Films with (10-10) faces: calculated ionisation energy, electron affinity and band gap

Below are 9 films with (10-10) faces with their ionisation energy, electron affinity and band gap, as calculated using VASP with r2SCAN. Before these calculations, all structures were relaxed using PBE.

| crystal | crystal structure | film | ionisation energy (eV) | electron affinity (eV) | band gap (eV) |
|---|---|---|---|---|---|
| C(10-10) | P6_3/mmc | 17.4 Å, H-capped | 2.9 | 0.508 | 2.3 |
| SiC(10-10) | wurtzite | 13.4 Å, H-capped | 5.1 | 2.099 | 3.0 |
| K2PtF6(10-10) | P-3m1 | 20.4 Å | 6.3 | 3.378 | 2.9 |
| MgS(10-10) | P6_3mc | 10.5 Å | 4.5 | 3.717 | 0.8 |
| AlP(10-10) | wurtzite | 13.5 Å | 5.9 | 3.852 | 2.1 |
| GaN(10-10) | wurtzite | 11.2 Å | 5.9 | 4.082 | 1.8 |
| InAs(10-10) | wurtzite | 15.1 Å | 5.1 | 4.487 | 0.6 |
| CdSe(10-10) | wurtzite | 15.2 Å | 6.0 | 4.606 | 1.4 |
| ZnO(10-10) | wurtzite | 8.5 Å | 6.0 | 4.660 | 1.4 |

Of all entries, SiC(10-10) has the largest band gap at 3.0 eV, while InAs(10-10) has the smallest at 0.6 eV. Crystals with a larger band gap mostly have a smaller electron affinity, though not in every case. Against the tendency, GaN(10-10) shows a larger band gap than MgS(10-10) (1.8 eV vs. 0.8 eV), while its electron affinity is larger (4.082 eV vs. 3.717 eV). Likewise, ZnO(10-10) shows a larger band gap than InAs(10-10) (1.4 eV vs. 0.6 eV), while its electron affinity is larger (4.660 eV vs. 4.487 eV).